Given below are outward shift of the neighbours and defect formation energy of 12 oxygen vacancies in crystals that contain oxygen, as calculated with MACE-MPA-0 using MACE 0.3.16.

| crystal | crystal structure | defect | mean outward shift of neighbours (Å) | defect formation energy (eV) |
|---|---|---|---|---|
| MgZn3O4 | Pm | O vacancy (site 4 of 4), cell of 31 atoms | -0.04 | 4.641 |
| Mg5Zn2O7 | C2/m | O vacancy (next to 3 Mg and 3 Zn), cell of 55 atoms | -0.07 | 5.396 |
| MgIn4CdO8 | F-43m | O vacancy (next to 3 In and 1 Mg), cell of 27 atoms | 0.11 | 4.872 |
| RbLuO2 | R-3m | O vacancy, cell of 27 atoms | 0.18 | 6.151 |
| Mg5Cd2O7 | C2/m | O vacancy (site 4 of 4), cell of 41 atoms | -0.09 | 4.599 |
| Sc2TaNbO8 | P2 | O vacancy (site 4 of 4), cell of 23 atoms | 0.14 | 6.305 |
| Sc2O3 | R-3c | O vacancy, cell of 39 atoms | 0.15 | 6.327 |
| Ba2SrTi3O9 | Pmm2 | O vacancy (site 5 of 6), cell of 29 atoms | 0.11 | 5.198 |
| MgAlInO4 | Imma | O vacancy (next to 2 Al, 1 In and 1 Mg), cell of 27 atoms | 0.01 | 5.389 |
| ZrTiO4 | P2_1/m | O vacancy (site 3 of 4), cell of 23 atoms | 0.14 | 5.358 |
| Ba2MgReO6 | Fm-3m | O vacancy, cell of 29 atoms | 0.12 | 4.971 |
| Zn3CdO4 | Cm | O vacancy (site 8 of 8), cell of 31 atoms | -0.15 | 3.701 |

The largest outward shift of the neighbours is found for the O vacancy in RbLuO2 (0.18 Å), the smallest for the O vacancy in Zn3CdO4 (-0.15 Å). Where the outward shift of the neighbours is larger, the defect formation energy is usually higher as well. Against this trend, the defect formation energy of the O vacancy in Ba2MgReO6 (4.971 eV) is lower than that of the O vacancy in Mg5Zn2O7 (5.396 eV), even though the outward shift of the neighbours of the O vacancy in Ba2MgReO6 (0.12 Å) is larger than that of the O vacancy in Mg5Zn2O7 (-0.07 Å). The 3 crystals that contain zinc have a mean outward shift of the neighbours of -0.09 Å, the others a mean of 0.10 Å. Neutral defects are considered. Energies are given for atoms exchanged with the pure elements.